What follows is a set of 10 point defects in crystals that contain germanium, with the defect formation energy, density of states near the Fermi level, maximum shift of a host atom and outward shift of the neighbours of each worked out by calculation with r2SCAN in the unnamed code.

```
crystal      crystal structure                                                       defect  defect formation energy (eV)  DOS within 0.4 eV of the Fermi level (states/eV per atom)  max. shift of a host atom (Å)  mean outward shift of neighbours (Å)
Si9GeC4                     Cm                    C vacancy (site 4 of 4), cell of 41 atoms                          0.89                                                       0.16                           1.46                                  -0.2
Ge3Sn                     Fmm2  Sn-on-Ge antisite (next to 2 Ge and 2 Sn), cell of 32 atoms                          0.41                                                       0.07                           0.16                                   0.1
Si4GeC3                  P-4m2                          Si-on-Ge antisite, cell of 32 atoms                         -0.27                                                       0.14                           0.04                                   0.0
Si8Ge5Sn                   R3m            Ge-on-Si antisite (site 1 of 8), cell of 42 atoms                         -0.04                                                       0.08                           0.04                                   0.0
WMoSi3Ge                  Amm2                           W-on-Ge antisite, cell of 36 atoms                          3.21                                                       0.23                           0.03                                   0.0
Si3GeSnC3                 P3m1            Ge-on-Si antisite (site 3 of 3), cell of 32 atoms                          0.86                                                       0.09                           0.08                                   0.1
Si2GeSnC2                I-4m2                          Ge-on-Si antisite, cell of 30 atoms                          0.49                                                       0.10                           0.09                                   0.1
V2Mo8Si3Ge3                 C2                   Mo vacancy (9-fold site), cell of 31 atoms                          1.56                                                       0.62                           0.23                                  -0.1
WMoSi2Ge2                 Cmmm                                 Ge vacancy, cell of 35 atoms                          1.59                                                       0.29                           0.25                                  -0.1
GePb2                    I-4m2                  Pb vacancy (next to 4 Ge), cell of 29 atoms                          1.61                                                       0.37                           0.90                                  -0.9
```

No crystal in the table has a density of states near the Fermi level above that of the Mo vacancy in V2Mo8Si3Ge3, which comes to 0.62 states/eV per atom, and none falls below that of the Sn-on-Ge antisite in Ge3Sn, at 0.07 states/eV per atom. The density of states near the Fermi level and the outward shift of the neighbours pull in opposite directions for most of these crystals, a higher density of states near the Fermi level generally coming with a smaller outward shift of the neighbours. One pair that breaks the pattern is the Ge-on-Si antisite in Si2GeSnC2 and the Ge-on-Si antisite in Si8Ge5Sn. Although the Ge-on-Si antisite in Si2GeSnC2 has a higher density of states near the Fermi level (0.10 states/eV per atom, compared with 0.08 states/eV per atom for the Ge-on-Si antisite in Si8Ge5Sn), its outward shift of the neighbours is larger (0.1 Å, compared with 0.0 Å). The defects are taken to be neutral, and the energies count atoms as exchanged with the elements in their pure form.